All values in the table come from LDA calculations in SIESTA, and they cover the surface energy, ionisation energy and mean nearest-neighbour distance of 8 films with (001) faces.

```
crystal,crystal structure,film,surface energy (J/m²),ionisation energy (eV),mean nearest-neighbour distance (Å)
SnO2(001),Pbcn,10.6 Å,1.9,7.496,2.0243
TiO2(001),Pbcn,9.8 Å,1.5,7.150,1.8254
MgO(001),rock salt,10.5 Å,1.3,5.368,2.0834
SrF2(001),Pnma,11.1 Å,0.9,7.133,2.3777
SrWO4(001),I4_1/a,5.9 Å,0.6,7.030,1.8974
Li2TiF6(001),P4_2/mnm,13.4 Å,0.5,8.275,1.8702
PbS(001),rock salt,14.7 Å,0.4,4.375,2.8337
NaCl(001),rock salt,8.4 Å,0.3,6.626,2.7207
```

Broadly speaking, a crystal with a larger mean nearest-neighbour distance has a lower ionisation energy, but the pattern is not strict. SnO2(001) and TiO2(001) go the other way. The mean nearest-neighbour distance is 2.0243 Å for SnO2(001) and 1.8254 Å for TiO2(001), so larger for SnO2(001), but the ionisation energy of SnO2(001) is higher, 7.496 eV against 7.150 eV. Looking at mean nearest-neighbour distance, PbS(001) comes out highest at 2.8337 Å and TiO2(001) lowest at 1.8254 Å.